# Results for crystals of space group R3m: formation energies

The table lists formation energies for 6 crystals of space group R3m, calculated with PBEsol in Quantum ESPRESSO 7.5. The calculations do not produce the mean atomic mass. The formula determines it.

| crystal | mean atomic mass (u) | formation energy (eV/atom) |
|---|---|---|
| MgSiSb2 | 73.98 | 0.1134 |
| Ga3SbP4 | 56.85 | −0.1277 |
| GaInCd3O6 | 56.16 | −1.2156 |
| TiCrAsC | 46.70 | −0.5053 |
| Mg2Zn3SeS4 | 45.20 | −1.0131 |
| Sc2O3 | 27.58 | −3.5145 |

Of all entries, MgSiSb2 has the highest formation energy, 0.1134 eV/atom, and Sc2O3 the lowest, −3.5145 eV/atom. As a rule, where the formation energy is higher, the mean atomic mass is higher too. Not every pair follows the rule. The formation energy of TiCrAsC is higher than that of GaInCd3O6, −0.5053 eV/atom against −1.2156 eV/atom, yet its mean atomic mass, 46.70 u, is lower than that of GaInCd3O6, 56.16 u.